SIESTA calculations at the WC level provide the effective hole mass and band gap listed here for 12 crystals of space group Cm. Before these calculations, all structures were relaxed with PBE.

| crystal | hole mass (mₑ) | band gap (eV) |
|---|---|---|
| Al3GaO6 | 4.0 | 3.5 |
| Zn2Ga2CdGeO8 | 2.2 | 0.6 |
| In8TeSeS6 | 0.8 | 1.2 |
| YSc3In2N6 | 0.5 | 0.9 |
| Si2SnC3 | 0.4 | 0.8 |
| Al6AsP5 | 0.3 | 0.5 |
| Al2Ga2InP5 | 0.3 | 1.5 |
| AlGaInP3 | 0.2 | 1.5 |
| Al2Ga2InAsP4 | 0.2 | 1.5 |
| Al2Ga2InAs2P3 | 0.2 | 1.3 |
| Ga6AsP5 | 0.2 | 0.7 |
| Al2Ga2InAs4P | 0.1 | 0.7 |

Across the table, knowing the band gap of a crystal says little about its effective hole mass. Effective hole mass averages 0.2 mₑ among the 7 crystals that contain phosphorus and 1.6 mₑ among the others. Of all entries, Al3GaO6 has the largest effective hole mass, at 4.0 mₑ, and Al2Ga2InAs4P the smallest, at 0.1 mₑ.